## Calculated outward shift of the neighbours, maximum shift of a host atom and defect formation energy, point defects in crystals that contain aluminium

Below are 12 point defects in crystals that contain aluminium with their outward shift of the neighbours, maximum shift of a host atom and defect formation energy. All values are calculated: MACE-MPA-0, run in MACE.

| crystal | crystal structure | defect | mean outward shift of neighbours (Å) | max. shift of a host atom (Å) | defect formation energy (eV) |
|---|---|---|---|---|---|
| Al2CdTe4 | I-4 | Al vacancy (site 1 of 2), cell of 34 atoms | -0.570 | 0.840 | 2.4 |
| InAlSb2 | P-4m2 | In vacancy, cell of 31 atoms | -0.337 | 0.344 | 1.4 |
| Al4Sb3As | Cm | Al vacancy (site 4 of 4), cell of 31 atoms | -0.280 | 0.305 | 1.6 |
| AlGa2As2P | I-4m2 | Ga vacancy, cell of 29 atoms | -0.212 | 0.330 | 2.9 |
| GaAlP2 | P-4m2 | Ga vacancy, cell of 31 atoms | -0.126 | 0.126 | 2.9 |
| AlNi | R-3m | Ni-on-Al antisite, +1.6% biaxial strain in the (0001) plane, cell of 32 atoms | -0.040 | 0.110 | 1.2 |
| Al5Mo | R-3c | Mo-on-Al antisite (next to 10 Al and 2 Mo), cell of 48 atoms | -0.017 | 0.099 | 0.0 |
| Al4CuIr | I422 | Cu-on-Ir antisite, cell of 24 atoms | -0.010 | 0.081 | 1.9 |
| TiAl6W | C2/m | Ti-on-Al antisite (next to 8 Al, 2 Ti and 2 W), cell of 24 atoms | 0.010 | 0.111 | 0.3 |
| Al3NiCuPt | I4/mmm | Al-on-Cu antisite, cell of 24 atoms | 0.031 | 0.075 | 0.8 |
| Al4C3 | C2/m | C vacancy (6-fold site), +1.2% biaxial strain in the (11-20) plane, cell of 27 atoms | 0.054 | 0.080 | 1.2 |
| Al3Fe2 | I4/mmm | Al-on-Fe antisite, cell of 25 atoms | 0.128 | 0.177 | 1.5 |

Where the outward shift of the neighbours is larger, the maximum shift of a host atom is mostly smaller. Compare the Al-on-Fe antisite in Al3Fe2 and the Mo-on-Al antisite in Al5Mo. The outward shift of the neighbours of the Al-on-Fe antisite in Al3Fe2 is larger (0.128 Å against -0.017 Å), but its maximum shift of a host atom, 0.177 Å, is larger than that of the Mo-on-Al antisite in Al5Mo, 0.099 Å. The maximum shift of a host atom is largest for the Al vacancy in Al2CdTe4, with 0.840 Å, and smallest for the Al-on-Cu antisite in Al3NiCuPt, with 0.075 Å. The energies assume neutral defects. Atoms added or removed come from or go to the pure elements.